Each of the 12 point defects in crystals that contain lithium in the table has its maximum shift of a host atom and defect formation energy listed, as calculated with r2SCAN in the unnamed plane-wave code.

```
crystal          crystal structure                                                        defect  max. shift of a host atom (Å)  defect formation energy (eV)
Li4Nb3Mn3Te2O16                 Cm                    O vacancy (site 2 of 12), cell of 27 atoms                          0.360                         3.834
Li7Sn2                        Cmmm  Li-on-Sn antisite (next to 13 Li and 1 Sn), cell of 36 atoms                          0.164                         2.111
Li6BrClO2                   P4/mmm                           Cl-on-Br antisite, cell of 40 atoms                          0.035                        -0.536
LiTi2O4                     spinel                                  Ti vacancy, cell of 27 atoms                          0.251                         3.315
LiNbO2                    P6_3/mmc                                  Nb vacancy, cell of 31 atoms                          0.111                         3.911
LiFeP                       P4/nmm                                  Fe vacancy, cell of 23 atoms                          0.058                         0.982
Li7Pb2                        Cmmm  Li-on-Pb antisite (next to 13 Li and 1 Pb), cell of 36 atoms                          0.129                         1.868
LiLaIn6                     P4/mmm          In vacancy (next to 8 In and 4 La), cell of 31 atoms                          0.053                         0.716
LiSc2Co                    Heusler                           Sc-on-Li antisite, cell of 32 atoms                          0.097                         0.746
LiCr3O8                       Pnnm                    Cr vacancy (4-fold site), cell of 47 atoms                          1.069                         9.290
LiZn2Ru                    Heusler                           Ru-on-Li antisite, cell of 32 atoms                          0.040                         0.741
LiMg14Sn                      Amm2             Li-on-Mg antisite (site 7 of 7), cell of 32 atoms                          0.029                        -0.190
```

The maximum shift of a host atom and the defect formation energy tend to rise together: a larger maximum shift of a host atom usually comes with a higher defect formation energy. An exception appears with the Li-on-Sn antisite in Li7Sn2 (maximum shift of a host atom 0.164 Å, defect formation energy 2.111 eV) and the Nb vacancy in LiNbO2 (maximum shift of a host atom 0.111 Å, defect formation energy 3.911 eV): the crystal with the larger maximum shift of a host atom, the Li-on-Sn antisite in Li7Sn2, has the lower defect formation energy. Of all entries, the Cr vacancy in LiCr3O8 has the highest defect formation energy (9.290 eV) and the Cl-on-Br antisite in Li6BrClO2 the lowest defect formation energy (-0.536 eV). The 5 crystals that contain oxygen have a mean defect formation energy of 3.963 eV. The others average 0.996 eV. Here the defects carry no charge, and their energies refer to exchange of atoms with the pure elements.